# Point defects in crystals that contain silver, distance to the site's neighbours and change in volume per atom

The table lists the distance to the site's neighbours and change in volume per atom of 7 point defects in crystals that contain silver, calculated with SevenNet-l3i5 in SevenNet 0.13.0.

```
crystal    crystal structure                      defect  mean distance to neighbours (Å)  change in volume (%)
Ag                       fcc                     3.7% Pd                             2.93                −0.587
Ag2F               CdI2 type                    12.5% Na                             2.21                 0.384
ZnAg2SiS4                 Pc  Ge-doped, cell of 32 atoms                             2.26                 0.908
AgAuSb                P4/nmm  Ni-doped, cell of 24 atoms                             2.77                −2.710
CaAgP                  P-62m  Zn-doped, cell of 27 atoms                             3.01                −0.367
InAgO2                  R-3m   P-doped, cell of 28 atoms                             2.43                 3.695
AgCl               rock salt  Mn-doped, cell of 32 atoms                             2.54                 0.329
```

Crystals with a larger change in volume per atom mostly have a smaller distance to the site's neighbours. Compare Zn-doped CaAgP with Ni-doped AgAuSb: the change in volume per atom is −0.367 % and −2.710 %, so Zn-doped CaAgP has the larger change in volume per atom. The distance to the site's neighbours of Zn-doped CaAgP (3.01 Å) is nevertheless larger than that of Ni-doped AgAuSb (2.77 Å). In the table, P-doped InAgO2 has the largest change in volume per atom, at 3.695 %, and Ni-doped AgAuSb has the smallest change in volume per atom, at −2.710 %.